**Table of gap between filled and empty levels and change in volume per atom for arsenic-doped crystals that contain oxygen**

Using the unnamed code with r2SCAN, we calculated the gap between filled and empty levels and change in volume per atom of 8 arsenic-doped crystals that contain oxygen. Here are the numbers.

```json
[
  {"crystal": "KPH2O4", "crystal structure": "Fdd2", "defect": "As-doped, cell of 32 atoms", "gap between filled and empty levels (eV)": 5.6, "change in volume (%)": 2.0},
  {"crystal": "InGaZnO4", "crystal structure": "R3m", "defect": "As-doped, cell of 28 atoms", "gap between filled and empty levels (eV)": 1.5, "change in volume (%)": 0.9},
  {"crystal": "LiTaO3", "crystal structure": "R3c", "defect": "As-doped, cell of 40 atoms", "gap between filled and empty levels (eV)": 1.2, "change in volume (%)": 2.6},
  {"crystal": "Li2O", "crystal structure": "Pnma", "defect": "As-doped, cell of 48 atoms", "gap between filled and empty levels (eV)": 0.8, "change in volume (%)": 9.5},
  {"crystal": "BaTiO3", "crystal structure": "Amm2", "defect": "As-doped, cell of 40 atoms", "gap between filled and empty levels (eV)": 0.4, "change in volume (%)": 5.9},
  {"crystal": "LiNbO2", "crystal structure": "P6_3/mmc", "defect": "As-doped, cell of 32 atoms", "gap between filled and empty levels (eV)": 0.0, "change in volume (%)": 10.8},
  {"crystal": "BaSrCa2Sb2O", "crystal structure": "I4mm", "defect": "As-doped, cell of 35 atoms", "gap between filled and empty levels (eV)": 0.0, "change in volume (%)": 4.1},
  {"crystal": "GaInO3", "crystal structure": "Cm", "defect": "As-doped, cell of 30 atoms", "gap between filled and empty levels (eV)": 0.0, "change in volume (%)": 6.8}
]
```

As a rule of thumb for this table, the larger the change in volume per atom, the smaller the gap between filled and empty levels, although the trend is not strict. The trend does not hold for As-doped Li2O and As-doped BaSrCa2Sb2O. The change in volume per atom is 9.5 % for As-doped Li2O and 4.1 % for As-doped BaSrCa2Sb2O, while the gap between filled and empty levels is 0.8 eV for As-doped Li2O, which is larger than the 0.0 eV of As-doped BaSrCa2Sb2O.